Below are LDA results for 8 sheets that contain tungsten. The calculations were run in SIESTA and give the mean nearest-neighbour distance, band gap and energy above the bulk of each crystal.

| crystal | form | mean nearest-neighbour distance (Å) | band gap (eV) | energy above the bulk (J/m²) |
|---|---|---|---|---|
| Cu2WS4 | 3 layers | 2.24 | 1.4 | 0.331 |
| TaWS4 | single layer | 2.41 | 0.0 | 0.396 |
| W2TeS3 | single layer | 2.44 | 1.7 | 0.312 |
| WTeS | 4 layers | 2.51 | 0.0 | 0.555 |
| W2TeSe3 | single layer | 2.57 | 1.5 | 0.348 |
| WMoTe4 | single layer | 2.72 | 1.2 | 0.336 |
| WTe2 | 3 layers | 2.72 | 0.8 | 0.362 |
| NbWTe4 | 4 layers | 2.76 | 0.0 | 0.437 |

Crystals with a larger band gap tend to have a lower energy above the bulk. The trend is not strict. Compare W2TeSe3 with Cu2WS4. The band gap is 1.5 eV for W2TeSe3 and 1.4 eV for Cu2WS4. The energy above the bulk, however, is 0.348 J/m² for W2TeSe3 and 0.331 J/m² for Cu2WS4, so that of W2TeSe3 is higher.